## Band gaps across a set of crystals that contain oxygen

What follows is a table of 11 crystals that contain oxygen together with their band gaps. The values are not measured but calculated, using HSE06 as implemented in VASP. It should be said that the structures were not relaxed in these calculations but had been relaxed beforehand with r2SCAN. Unlike the other columns, the mean atomic mass requires no calculation of this kind, since it is fixed by the formula alone.

| crystal | structure | band gap (eV) | mean atomic mass (u) |
|---|---|---|---|
| ZrTiO4 | C2/m | 4.217 | 33.85 |
| ZrTiGe2O6 | Pmm2 | 2.482 | 38.03 |
| Ca2PdO3 | Immm | 1.978 | 39.10 |
| SrO2 | Cmcm | 4.407 | 39.87 |
| CaLa2TiO6 | R-3 | 4.898 | 46.18 |
| Y2TaNbO8 | P2 | 5.097 | 48.30 |
| WTeO6 | P4mm | 2.113 | 50.93 |
| Ba2TiNbO6 | Fm-3m | 0.000 | 51.14 |
| KLaHf2O6 | P4/mmm | 4.986 | 63.10 |
| Sr2PbO4 | I4/mmm | 2.545 | 63.78 |
| SrPtS2O | Cmcm | 1.329 | 72.56 |

Of the crystals listed, Y2TaNbO8 has the largest band gap, 5.097 eV, and Ba2TiNbO6 the smallest, at 0.000 eV. The band gap and the mean atomic mass of these crystals do not appear to be related in any clear way. CaLa2TiO6 and KLaHf2O6 have nearly the same band gap, 4.898 eV and 4.986 eV, but their mean atomic masses differ clearly, at 46.18 u and 63.10 u.